The table below gives the distance to the site's neighbours and change in volume per atom of 14 point defects in crystals that contain selenium, calculated with MACE-MPA-0+D3(BJ) in MACE 0.3.16.

```
crystal      crystal structure                                          defect  mean distance to neighbours (Å)  change in volume (%)
InSe                       R3m                      Be-doped, cell of 28 atoms                             2.33                 -1.79
HfPt3Te4Se4               P3m1                       P-doped, cell of 36 atoms                             2.36                 -2.14
Ga4Se3S                   P3m1  25% Zn, +2% biaxial strain in the (0001) plane                             2.37                 -4.52
W4Se3S5                     Pm                                         12.5% V                             2.40                 -0.23
In4TeSe2S                 P3m1                                        12.5% As                             2.61                  0.57
SiSe2                     Ibam                      Sn-doped, cell of 36 atoms                             2.66                 -1.35
ZrSn2SeS5                 P3m1                                           5% As                             2.67                  1.29
Sb4Se3S3                    Pm                      As-doped, cell of 40 atoms                             2.71                 -0.13
Cd8Te5Se3                   Pm                                        12.5% In                             2.78                  1.07
BiSbTe2Se               P2_1/m                                        12.5% As                             2.79                 -1.87
GaIn7TeSe7                P3m1                      Sb-doped, cell of 64 atoms                             2.80                  0.34
W3MoSe8                   Pmm2                      Bi-doped, cell of 24 atoms                             2.83                  1.84
WMoTe2Se2                 P3m1                      Bi-doped, cell of 24 atoms                             2.88                  0.45
WMoSe4                   P-3m1                                          25% Bi                             3.03                  2.46
```

The change in volume per atom ranges from -4.52 % for Ga4Se3S with 25% Zn to 2.46 % for WMoSe4 with 25% Bi. On the whole, the change in volume per atom and the distance to the site's neighbours rise together: a larger change in volume per atom mostly goes with a larger distance to the site's neighbours. The trend does not hold for In4TeSe2S with 12.5% As and BiSbTe2Se with 12.5% As. Although In4TeSe2S with 12.5% As has a larger change in volume per atom (0.57 % versus -1.87 %), its distance to the site's neighbours is smaller, at 2.61 Å compared with 2.79 Å. The mean change in volume per atom is 1.58 % among the 3 crystals that contain molybdenum and -0.80 % among those that do not.